This table holds calculated values, not measured ones: the minimum direct gaps of 9 crystals of space group P4/mmm, obtained with r2SCANh in VASP. The crystal structures used here had already been relaxed with PBE. The mean atomic mass is not a result of the calculations. It follows from the formula.

| crystal | mean atomic mass (u) | minimum direct gap (eV) |
|---|---|---|
| NaLuBiI | 133.46 | 0.61 |
| NaLaBiI | 124.44 | 0.49 |
| Hf2TiPb3O9 | 78.03 | 2.79 |
| Rb5ICl4 | 69.60 | 5.03 |
| TiSnPb2O6 | 67.70 | 2.90 |
| Ag2ClF | 67.55 | 3.62 |
| K2ClF | 33.16 | 6.54 |
| Na2ClF | 25.11 | 6.80 |
| Li2ClF | 17.08 | 8.11 |

Crystals with a higher mean atomic mass mostly have a smaller minimum direct gap. Compare NaLuBiI with NaLaBiI. Although NaLuBiI has the higher mean atomic mass, 133.46 u against 124.44 u, its minimum direct gap of 0.61 eV is larger than that of NaLaBiI, 0.49 eV. The series Li2ClF 8.11 eV, Na2ClF 6.80 eV, K2ClF 6.54 eV differs in a single element, taken from successive rows of one group, and the minimum direct gap shrinks from each member to the next. If I take the 5 crystals that contain chlorine, their minimum direct gaps average 6.02 eV. For the rest of the table the average is 1.70 eV. These calculations cannot tell us whether every one of these crystals can actually be made. Some are known only on paper.